A table of crystals of three elements with their density and degree of spin polarisation near the Fermi level

In this exercise we examine 11 crystals of three elements. The table reports their density and degree of spin polarisation near the Fermi level, each calculated with PBEsol as implemented in VASP.

\begin{tabular}{lrrr}
\hline
crystal & structure & density (g/cm³) & degree of spin polarisation (\%) \\
\hline
Na2CuO2 & P-3m1 & 4.007 & 97.1 \\
Mn3InO6 & R3 & 5.889 & 90.8 \\
Pr2Ge2Sn & P4/mbm & 7.655 & 83.8 \\
Co3IrSi4 & Pm & 8.339 & 18.4 \\
FeCoNi2 & Pmma & 9.133 & 53.1 \\
ZnFe2Ru & Heusler & 9.278 & 57.1 \\
CoNi4Cu5 & P-6m2 & 9.384 & 24.4 \\
CoNi3Pd2 & C2 & 10.345 & 78.2 \\
TaVCo2 & P4/mmm & 11.588 & 21.2 \\
CoPtSi & Pm & 12.332 & 38.9 \\
Mn3Ir3Sn2 & P4mm & 13.748 & 10.4 \\
\hline
\end{tabular}

In most cases, the crystals whose density is higher are those whose degree of spin polarisation near the Fermi level is lower. One exception is CoNi3Pd2. Its density of 10.345 g/cm³ exceeds the 8.339 g/cm³ of Co3IrSi4, while its degree of spin polarisation near the Fermi level, at 78.2 %, is higher than that of Co3IrSi4, at 18.4 %.